### Calculated density of states near the Fermi level and Fermi velocity of crystals of space group R3m

Calculations with LDA, carried out in VASP 6.6.1, provide the density of states near the Fermi level and Fermi velocity of the 10 crystals of space group R3m listed in the table below. The crystal structures used in these calculations had previously been relaxed with PBE. The column for the mean atomic mass is derived from the formula of each crystal rather than from the calculations.

| crystal | DOS within 0.2 eV of the Fermi level (states/eV per atom) | mean atomic mass (u) | mean Fermi velocity (×10⁵ m/s) |
|---|---|---|---|
| MgOsP2 | 0.9 | 69.1 | 3.194 |
| CdRuAsP | 0.7 | 79.8 | 4.154 |
| HfNbCN | 0.3 | 74.4 | 6.575 |
| SiGe2Pb | 0.2 | 95.1 | 6.239 |
| HgSiSb2 | 0.4 | 118.0 | 4.401 |
| HgRuBiP | 0.6 | 135.4 | 4.754 |
| MgIrP2 | 0.5 | 69.6 | 5.141 |
| ZnSiSb2 | 0.2 | 84.2 | 4.635 |
| TiTaSiC | 0.6 | 67.2 | 4.264 |
| MnCrTe2 | 0.9 | 90.5 | 2.380 |

The mean density of states near the Fermi level is 0.3 states/eV per atom for the 4 crystals that contain silicon and 0.7 states/eV per atom for those that do not. Crystals with a higher Fermi velocity tend to have a lower density of states near the Fermi level, although the relation is not strict.

Compared with HgSiSb2, HgRuBiP has the higher Fermi velocity (4.754 ×10⁵ m/s against 4.401 ×10⁵ m/s) and nevertheless the higher density of states near the Fermi level (0.6 states/eV per atom against 0.4 states/eV per atom), contrary to the tendency. A further exception is found for MgIrP2 and ZnSiSb2. Although MgIrP2 has the higher Fermi velocity (5.141 ×10⁵ m/s against 4.635 ×10⁵ m/s), its density of states near the Fermi level of 0.5 states/eV per atom is higher than that of ZnSiSb2, which is 0.2 states/eV per atom.